## Calculated maximum atomic spin moment and formation energy of crystals of four elements

The following table gives calculated values of maximum atomic spin moment and formation energy for 12 crystals of four elements. All values were obtained with PBE+U in VASP 6.6.1.

| crystal | structure | max. spin moment of an atom (μB) | formation energy (eV/atom) |
|---|---|---|---|
| CsYCoF6 | P2_1/m | 2.75 | -3.44 |
| Rb2NaV3F12 | R-3m | 1.90 | -3.22 |
| Cs2RbCo3F9 | P6_3/mmc | 2.82 | -2.63 |
| Ba3Sr2Cr5O15 | Cmmm | 2.22 | -2.53 |
| CaFeGeO4 | Pnma | 3.75 | -2.43 |
| Rb3LiV2O7 | C222_1 | 0.00 | -2.40 |
| RbBaFeO3 | Cmce | 4.10 | -2.20 |
| Ba2CoBiO6 | I4/mmm | 2.91 | -2.12 |
| NaV3Mn4O12 | Im-3 | 3.75 | -2.08 |
| K2Zn4Fe2O7 | P4_2/mnm | 3.68 | -1.66 |
| SrCdNi4O8 | Imm2 | 1.99 | -1.21 |
| Co2Ag2TeO6 | C2/m | 2.71 | -1.18 |

The maximum atomic spin moment and the formation energy show no discernible correlation here.